## Table of c-axis product of resistivity and mean free path, volume per atom, c-axis Drude plasma energy and density for crystals of two elements

For 11 crystals of two elements, the c-axis product of resistivity and mean free path, volume per atom, c-axis Drude plasma energy and density were calculated with PBE in VASP 6.6.1 and collected in the table below.

| crystal | structure | c-axis product of resistivity and mean free path (×10⁻¹⁶ Ω m²) | volume per atom (Å³) | c-axis Drude plasma energy (eV) | density (g/cm³) |
|---|---|---|---|---|---|
| Cu3Rh | R-3m | 9.00 | 12.684 | 5.995 | 9.6 |
| AuMo2 | P-3m1 | 5.93 | 16.529 | 5.626 | 13.0 |
| CoRu | P4/mmm | 4.11 | 12.200 | 7.528 | 10.9 |
| Ni3Se2 | R32 | 19.16 | 15.323 | 3.144 | 7.2 |
| KAg | P4/mmm | 58.55 | 35.206 | 2.349 | 3.5 |
| ScB2 | P6/mmm | 11.44 | 10.068 | 5.291 | 3.7 |
| PdRu | P4/mmm | 3.43 | 14.465 | 7.828 | 11.9 |
| Al4Co | R-3m | 7.26 | 14.815 | 7.424 | 3.7 |
| AlCu | P3m1 | 15.03 | 14.021 | 5.825 | 5.4 |
| CrB2 | P6/mmm | 5.25 | 7.667 | 6.283 | 5.3 |
| CoRh | P4/mmm | 4.33 | 12.656 | 6.798 | 10.6 |

The density ranged from 3.5 g/cm³ for KAg to 13.0 g/cm³ for AuMo2. Where the c-axis product of resistivity and mean free path was larger, the density was mostly lower. Not every pair followed it. Ni3Se2 had a larger c-axis product of resistivity and mean free path than Al4Co (19.16 ×10⁻¹⁶ Ω m² against 7.26 ×10⁻¹⁶ Ω m²), but a density of 7.2 g/cm³, which was higher than the 3.7 g/cm³ of Al4Co.